**Crystals of space group R3m: calculated minimum optical phonon frequency and formation energy**

The table below lists the minimum optical phonon frequency and formation energy of 12 crystals of space group R3m, all calculated with PBE in VASP.

| crystal | min. optical phonon at Γ (cm⁻¹) | formation energy (eV/atom) |
|---|---|---|
| MgTiO3 | -84.5 | -2.68 |
| ZrTiPb2O6 | -45.7 | -2.41 |
| In4SbAsP2 | 30.1 | -0.17 |
| In5As3P2 | 31.9 | -0.23 |
| Al2GaIn2As5 | 34.8 | -0.33 |
| Ga4SbAsP2 | 42.2 | -0.28 |
| KNbSe3 | 43.2 | -0.80 |
| Ti4SeS7 | 43.6 | -1.25 |
| Al4SbAsP2 | 50.6 | -0.42 |
| LiGaSe2 | 53.1 | -0.82 |
| Al3Ga2AsP4 | 59.7 | -0.51 |
| KScTeS | 93.3 | -1.47 |

In this set of crystals, knowing the minimum optical phonon frequency tells us little about the formation energy. For the 3 crystals that contain titanium, the minimum optical phonon frequency averages -28.9 cm⁻¹, whereas the remaining crystals have a mean of 48.8 cm⁻¹. The minimum optical phonon frequency ranges from -84.5 cm⁻¹ for MgTiO3 up to 93.3 cm⁻¹ for KScTeS. Consider Al4SbAsP2 50.6 cm⁻¹, Ga4SbAsP2 42.2 cm⁻¹, In4SbAsP2 30.1 cm⁻¹. Here one element moves down its group while the rest stays the same, and the minimum optical phonon frequency drops with every step.

A reader working through the table will find that a few phonon frequencies are negative. Each of these represents an imaginary frequency, and so the corresponding structure is not stable in this form.